Project table of aluminium interstitials with defect formation energy, maximum shift of a host atom and density of states near the Fermi level

For this entry we calculated the defect formation energy, maximum shift of a host atom and density of states near the Fermi level of 7 aluminium interstitials, using r2SCAN as implemented in VASP.

| crystal | crystal structure | defect | defect formation energy (eV) | max. shift of a host atom (Å) | DOS within 0.4 eV of the Fermi level (states/eV per atom) |
|---|---|---|---|---|---|
| Al4CuRu | P4/mmm | Al interstitial, cell of 25 atoms | 0.8 | 0.1 | 0.36 |
| Al2Au | antifluorite | Al interstitial, cell of 25 atoms | 2.1 | 0.1 | 0.22 |
| Al3InC3 | P-6m2 | Al interstitial, cell of 29 atoms | −1.0 | 0.2 | 0.12 |
| YAl3 | P6_3/mmc | Al interstitial, cell of 25 atoms | 4.0 | 0.9 | 0.27 |
| Hf2Al3 | Fdd2 | Al interstitial, cell of 31 atoms | 4.2 | 1.0 | 0.39 |
| Al3Ga3PN5 | P3m1 | Al interstitial, cell of 37 atoms | 3.8 | 1.1 | 0.08 |
| BaAl9Fe2 | P6/mmm | Al interstitial, cell of 25 atoms | 1.4 | 1.1 | 0.42 |

In this table, the maximum shift of a host atom and the density of states near the Fermi level show no clear relation to each other. The density of states near the Fermi level ranges from 0.08 states/eV per atom for the Al interstitial in Al3Ga3PN5 up to 0.42 states/eV per atom for the Al interstitial in BaAl9Fe2. We treat the defects as neutral, and the defect energies are given for exchange of atoms with the pure elements.